Each of the 7 oxygen vacancies in crystals that contain oxygen in the table was calculated with PBE in VASP 6.6.1, and the table gives the resulting maximum shift of a host atom, defect formation energy and outward shift of the neighbours.

| crystal | crystal structure | defect | max. shift of a host atom (Å) | defect formation energy (eV) | mean outward shift of neighbours (Å) |
|---|---|---|---|---|---|
| Sc2GaInO6 | P-3m1 | O vacancy (next to 3 Ga and 1 Sc), cell of 29 atoms | 0.774 | 3.43 | 0.296 |
| ZnIn4CdO8 | F-43m | O vacancy (next to 3 In and 1 Zn), cell of 27 atoms | 0.502 | 3.64 | 0.094 |
| SiGe2SnO8 | Pmmm | O vacancy (next to 1 Si), cell of 35 atoms | 0.279 | 3.31 | 0.171 |
| LuTaSi2O8 | I-4 | O vacancy (site 1 of 2), cell of 23 atoms | 0.239 | 5.33 | −0.232 |
| Al2O3 | R-3 | O vacancy, cell of 39 atoms | 0.168 | 1.72 | −0.032 |
| MgCd2O3 | P-3m1 | O vacancy (next to 3 Cd and 3 Mg), cell of 23 atoms | 0.152 | 3.68 | 0.004 |
| Zr3HfO8 | Amm2 | O vacancy (site 3 of 6), cell of 23 atoms | 0.110 | 5.85 | −0.057 |

Among these crystals, the O vacancy in Sc2GaInO6 has the largest outward shift of the neighbours, 0.296 Å, and the O vacancy in LuTaSi2O8 has the smallest, −0.232 Å. There is a general tendency for a larger maximum shift of a host atom to go with a larger outward shift of the neighbours. The comparison of the O vacancy in LuTaSi2O8 with the O vacancy in MgCd2O3 runs against the tendency: the maximum shift of a host atom of the O vacancy in LuTaSi2O8 is larger (0.239 Å against 0.152 Å), whereas its outward shift of the neighbours is smaller (−0.232 Å against 0.004 Å).